### Computed formation energy and mean nearest-neighbour distance of crystals of space group I-4m2

Below are the formation energy and mean nearest-neighbour distance of 13 crystals of space group I-4m2. All values were calculated with PET-OMat-S using UPET.

```
crystal	formation energy (eV/atom)	mean nearest-neighbour distance (Å)
In3SbP2	-0.15	2.6481
Al3SbP2	-0.41	2.4553
TaSi	0.14	2.5350
CaCoPdAs2	-0.59	2.6131
Si7C3	0.72	2.0975
In3AsP2	-0.23	2.6032
Mg4CdSe5	-1.12	2.6063
In3Sb2As	-0.14	2.7899
In3BiP2	-0.09	2.6638
CrWCN	-0.03	2.1009
AlCuAg2	-0.05	2.7483
HfTiSi2S8	-0.87	2.2080
BaLiGaP2	-0.81	2.6690
```

Across the table, knowing the formation energy of a crystal says little about its mean nearest-neighbour distance. Down the group, with all else equal, the formation energy rises step by step: In3AsP2 -0.23 eV/atom, In3SbP2 -0.15 eV/atom, In3BiP2 -0.09 eV/atom.